What this table holds is the mean nearest-neighbour distance and work function of 13 films that contain indium. None of it is measured: every value comes from LDA calculations run in VASP.

```json
[
  {"crystal": "ScInN2(010)", "crystal structure": "C2/m", "film": "4.8 Å", "mean nearest-neighbour distance (Å)": 2.17, "work function (eV)": 4.4},
  {"crystal": "In2SbN(110)", "crystal structure": "–", "film": "9 Å, N at the surface", "mean nearest-neighbour distance (Å)": 2.35, "work function (eV)": 4.8},
  {"crystal": "Al9In6Co5(111)", "crystal structure": "–", "film": "11 Å, In at the surface", "mean nearest-neighbour distance (Å)": 2.52, "work function (eV)": 4.0},
  {"crystal": "In2CoNi(110)", "crystal structure": "P4/mmm", "film": "8.6 Å", "mean nearest-neighbour distance (Å)": 2.59, "work function (eV)": 4.8},
  {"crystal": "Li5InTl(11-20)", "crystal structure": "R3m", "film": "9.1 Å", "mean nearest-neighbour distance (Å)": 2.70, "work function (eV)": 3.7},
  {"crystal": "InIrBi(110)", "crystal structure": "half-Heusler", "film": "11.4 Å", "mean nearest-neighbour distance (Å)": 2.73, "work function (eV)": 4.6},
  {"crystal": "InCdAg(110)", "crystal structure": "Fmmm", "film": "4.7 Å", "mean nearest-neighbour distance (Å)": 2.78, "work function (eV)": 4.3},
  {"crystal": "In2Hg3Pd5(110)", "crystal structure": "–", "film": "11 Å, In at the surface", "mean nearest-neighbour distance (Å)": 2.79, "work function (eV)": 4.7},
  {"crystal": "In4Au3Sn2(111)", "crystal structure": "–", "film": "11 Å, Sn at the surface", "mean nearest-neighbour distance (Å)": 2.82, "work function (eV)": 4.5},
  {"crystal": "In3SbP2(010)", "crystal structure": "–", "film": "9 Å, P at the surface", "mean nearest-neighbour distance (Å)": 2.83, "work function (eV)": 4.6},
  {"crystal": "In3SbAs2(010)", "crystal structure": "–", "film": "9 Å, As at the surface", "mean nearest-neighbour distance (Å)": 2.83, "work function (eV)": 4.6},
  {"crystal": "Mg5Al6In4(11-20)", "crystal structure": "–", "film": "7 Å, In at the surface", "mean nearest-neighbour distance (Å)": 2.88, "work function (eV)": 3.9},
  {"crystal": "InSb(010)", "crystal structure": "Pmmn", "film": "17.5 Å", "mean nearest-neighbour distance (Å)": 2.96, "work function (eV)": 4.4}
]
```

If you try to line up the work functions against the mean nearest-neighbour distances, no clear pattern comes out for these crystals.